# Distance to the site's neighbours and change in volume per atom of point defects in crystals that contain silver: calculated values

In the table that follows, 17 point defects in crystals that contain silver are listed together with their distance to the site's neighbours and change in volume per atom. These values were not measured but calculated, with SevenNet-0 in SevenNet.

```
crystal      crystal structure                      defect  mean distance to neighbours (Å)  change in volume (%)
GaAgO2                    R-3m   N-doped, cell of 28 atoms                            2.017                 0.294
Ag2O                     Pn-3m   F-doped, cell of 24 atoms                            2.243                 1.768
Ag2HgSiS4                I-42m  Ga-doped, cell of 32 atoms                            2.434                -1.725
GaAgSe2                  I-42d  As-doped, cell of 32 atoms                            2.487                -0.107
AlGaAg2Se4                 I-4  Ge-doped, cell of 32 atoms                            2.492                 0.543
AlAgS2                    P3m1  Sc-doped, cell of 36 atoms                            2.581                 1.402
EuAgAs                P6_3/mmc                      25% Sn                            2.672                 3.637
Mg2AlAgS4                I-42m  Ca-doped, cell of 64 atoms                            2.674                 1.000
Cu8AgN3                   Cmmm  Cd-doped, cell of 24 atoms                            2.703                 1.018
InAgSe2                   P3m1  Te-doped, cell of 36 atoms                            2.730                 1.115
In4CuAg3Te8                P-4  Zr-doped, cell of 32 atoms                            2.795                -0.253
Lu2AgIrBi2                 R3m  Ru-doped, cell of 24 atoms                            2.847                -0.245
LiMg3Ag4                 Im-3m  Al-doped, cell of 32 atoms                            2.874                -0.431
In4CuAg                   I422  Mg-doped, cell of 24 atoms                            2.938                 0.826
Al6NiAg2Pt                  Cm                    8.33% Si                            2.958                 0.244
CrAgSe2                    R3m  Rb-doped, cell of 28 atoms                            3.107                 3.836
YMgAg                    P-62m  Zr-doped, cell of 27 atoms                            3.211                -1.704
```

Among the crystals of the table, Zr-doped YMgAg had the largest distance to the site's neighbours, at 3.211 Å, and N-doped GaAgO2 the smallest, at 2.017 Å. Between the distance to the site's neighbours and the change in volume per atom, no clear relation could be made out for these crystals. The distance to the site's neighbours of EuAgAs with 25% Sn, 2.672 Å, lay close to that of Ca-doped Mg2AlAgS4, 2.674 Å. Their change in volume per atom, on the other hand, was clearly different: 3.637 % against 1.000 %.